Calculated defect formation energy and maximum gap near the Fermi level of point defects in crystals that contain rubidium

The table below lists the defect formation energy and maximum gap near the Fermi level of 16 point defects in crystals that contain rubidium, calculated with PBEsol in Quantum ESPRESSO 7.5.

| crystal | crystal structure | defect | defect formation energy (eV) | max. gap near the Fermi level (eV) |
|---|---|---|---|---|
| Rb2Zr3OF12 | R-3m | Rb vacancy (site 3 of 3), cell of 35 atoms | 6.831 | 5.64 |
| RbC2N3 | Pbcm | Rb vacancy, cell of 23 atoms | 4.708 | 4.61 |
| RbHf2GaO6 | P4/mmm | O vacancy (4-fold site), cell of 29 atoms | 1.907 | 2.70 |
| RbNaH2O2 | Pm | O vacancy (6-fold site), cell of 35 atoms | 3.640 | 2.39 |
| CsRbKCrF6 | F-43m | Cs-on-Rb antisite, cell of 40 atoms | −0.161 | 2.29 |
| Rb4TiSe4 | P-43m | Rb interstitial, cell of 37 atoms | 0.874 | 2.25 |
| CsRb3H4 | Pm-3m | Cs interstitial, cell of 33 atoms | 1.954 | 2.22 |
| RbBr | rock salt | H interstitial, cell of 33 atoms | 2.152 | 2.02 |
| CsRbSnI6 | F-43m | Cs-on-Rb antisite, cell of 36 atoms | −0.292 | 1.90 |
| Rb2S | Pnma | H interstitial, cell of 25 atoms | 1.550 | 1.86 |
| RbMgH3 | cubic perovskite | H vacancy, cell of 39 atoms | 1.362 | 1.71 |
| Rb2Te | antifluorite | Te vacancy, cell of 23 atoms | 3.499 | 1.33 |
| Rb2Ca2SbAs | P4mm | As-on-Sb antisite, +1.5% biaxial strain in the (001) plane, cell of 24 atoms | −0.108 | 1.28 |
| Rb2MnTe2 | Ibam | H interstitial, cell of 31 atoms | 0.547 | 0.83 |
| RbMg4ScAs4 | P2/m | Sc-on-Mg antisite (7-fold site), cell of 30 atoms | −0.517 | 0.63 |
| RbMg2AsSe | I-4m2 | Rb interstitial, −1% biaxial strain in the (001) plane, cell of 26 atoms | −0.320 | 0.49 |

Where the maximum gap near the Fermi level is larger, the defect formation energy is in most cases higher too. Compared with the Te vacancy in Rb2Te, the Cs-on-Rb antisite in CsRbKCrF6 has the larger maximum gap near the Fermi level (2.29 eV against 1.33 eV), but its defect formation energy, −0.161 eV, is lower than the 3.499 eV of the Te vacancy in Rb2Te.

Of all entries, the Rb vacancy in Rb2Zr3OF12 has the largest maximum gap near the Fermi level (5.64 eV) and the Rb interstitial in RbMg2AsSe the smallest (0.49 eV). A mean maximum gap near the Fermi level of 3.58 eV holds for the 3 crystals that contain oxygen, against 1.80 eV for all others.

Defect energies refer to neutral defects, with atoms exchanged with the pure elements.